## Crystals that contain germanium: calculated minimum optical phonon frequency, formation energy and mean nearest-neighbour distance

Listed below are 8 crystals that contain germanium with their minimum optical phonon frequency, formation energy and mean nearest-neighbour distance, all calculated with PET-OMat-S using UPET 0.3.1.

| crystal | structure | min. optical phonon at Γ (cm⁻¹) | formation energy (eV/atom) | mean nearest-neighbour distance (Å) |
|---|---|---|---|---|
| Si3GeC2 | Pmm2 | 96.81 | 0.175 | 2.0000 |
| Ge3P2N2 | P2_1/m | -85.80 | 0.191 | 2.0087 |
| Hf2Si2Ge3C | Amm2 | -71.27 | 0.205 | 2.2142 |
| Si5GeSn2 | R3m | 33.27 | 0.131 | 2.4431 |
| Ru2SiGe3 | P3m1 | -32.73 | 0.163 | 2.4614 |
| Mn3Co2PtGe6 | Cmmm | -134.57 | -0.177 | 2.4913 |
| TiMoSi3Ge | C2 | 151.24 | -0.444 | 2.5348 |
| SrZnPdGe2 | I-4m2 | 45.39 | -0.551 | 2.7333 |

Crystals with a higher formation energy tend to have a smaller mean nearest-neighbour distance. Hf2Si2Ge3C and Si3GeC2 are one exception to this tendency: Hf2Si2Ge3C has the higher formation energy (0.205 eV/atom against 0.175 eV/atom), yet its mean nearest-neighbour distance is larger (2.2142 Å against 2.0000 Å). Among these crystals, the formation energy is highest for Hf2Si2Ge3C (0.205 eV/atom) and lowest for SrZnPdGe2 (-0.551 eV/atom).

The phonon frequencies are tabulated with imaginary values written as negative numbers. A structure with an imaginary frequency is not stable in this form.